For this table we calculated the volume per atom and density of 15 crystals that contain lead, using LDA as implemented in ABINIT. The mean atomic mass column needs no calculation of its own, since the formula fixes it.

\begin{tabular}{lrrr}
\hline
crystal & volume per atom (Å³) & density (g/cm³) & mean atomic mass (u) \\
\hline
Ca3PbO (Pm-3m) & 21.1 & 5.4 & 69 \\
PbZrO3 (cubic perovskite) & 13.9 & 8.3 & 69 \\
PbZrO3 (Amm2) & 14.1 & 8.2 & 69 \\
PbO2 (fluorite) & 12.3 & 10.8 & 80 \\
PbO2 (rutile) & 13.8 & 9.6 & 80 \\
PbF2 (fluorite) & 16.4 & 8.3 & 82 \\
HfPbO3 (cubic perovskite) & 13.4 & 10.7 & 87 \\
CsPbCl3 (cubic perovskite) & 33.8 & 4.4 & 89 \\
PbO (Pbcm) & 18.3 & 10.1 & 112 \\
PbO (P4/nmm) & 19.2 & 9.7 & 112 \\
CsPbBr3 (cubic perovskite) & 38.6 & 5.0 & 116 \\
PbS (rock salt) & 24.9 & 8.0 & 120 \\
PbS (Cmcm) & 24.3 & 8.2 & 120 \\
PbSe (rock salt) & 27.5 & 8.6 & 143 \\
PbTe (rock salt) & 32.5 & 8.6 & 167 \\
\hline
\end{tabular}

On the whole, density and volume per atom move in opposite directions here: a higher density usually comes with a smaller volume per atom. An example that goes the other way: the density of PbO (P4/nmm) (9.7 g/cm³) is higher than that of PbZrO3 (cubic perovskite) (8.3 g/cm³), and still PbO (P4/nmm) has a larger volume per atom, 19.2 Å³ compared with 13.9 Å³. Why is PbO (P4/nmm) denser than PbZrO3 (cubic perovskite) despite its larger volume per atom? Its atoms are heavier on average (112 u against 69 u), and that outweighs the extra volume. PbSe likewise does not follow the tendency when set against PbZrO3 (Amm2). With 8.6 g/cm³, its density is higher than the 8.2 g/cm³ of PbZrO3 (Amm2), while its volume per atom is larger, at 27.5 Å³ compared with 14.1 Å³. Although PbSe has the larger volume per atom, it is the denser of the two because its atoms are heavier on average, 143 u against 69 u for PbZrO3 (Amm2). Among the crystals in the table, PbO2 (fluorite) has the highest density at 10.8 g/cm³, and CsPbCl3 has the lowest at 4.4 g/cm³.